For 13 crystals of space group C2/m, the density and mean nearest-neighbour distance were calculated with SevenNet-0, using SevenNet 0.13.0. The results are gathered in the table below. We should keep in mind that the mean atomic mass is taken from the formula. It is not a calculated result.

```
crystal    density (g/cm³)  mean atomic mass (u)  mean nearest-neighbour distance (Å)
Zr2SiGeO8              5.2                  34.3                               1.8818
LuGaO3                 7.4                  58.5                               1.9255
LaAgW2O8               7.1                  61.9                               1.9632
NaSc2CuO4              3.9                  30.1                               1.9919
Sc2O3                  4.0                  27.6                               2.0884
Zr2HfN3                9.2                  67.2                               2.2712
Y4PClO4                4.5                  48.6                               2.3708
TiMo2SnS8              4.1                  51.2                               2.4437
FeCo                   8.3                  57.4                               2.4557
Nb3Co8                 9.2                  68.2                               2.5446
GaBSb2                 6.6                  81.0                               2.6160
Sn2Te2SeS              5.5                 100.6                               2.7511
Pb5Te3Se2              7.9                 157.7                               3.1439
```

There is a tendency in the table for the mean atomic mass to be higher where the mean nearest-neighbour distance is larger. An exception is Y4PClO4. Its mean nearest-neighbour distance (2.3708 Å) is larger than that of LaAgW2O8 (1.9632 Å), while its mean atomic mass (48.6 u) is lower than that of LaAgW2O8 (61.9 u). The tendency does not hold for Sc2O3 and LuGaO3 either. Of the two, Sc2O3 has the larger mean nearest-neighbour distance, 2.0884 Å against 1.9255 Å for LuGaO3, while its mean atomic mass, 27.6 u, is lower than the 58.5 u found for LuGaO3. Among the crystals in the table, Pb5Te3Se2 has the largest mean nearest-neighbour distance (3.1439 Å), and Zr2SiGeO8 has the smallest mean nearest-neighbour distance (1.8818 Å). Not every crystal in this list has necessarily been made, and calculations like these cannot show whether it can be. Some exist only on paper.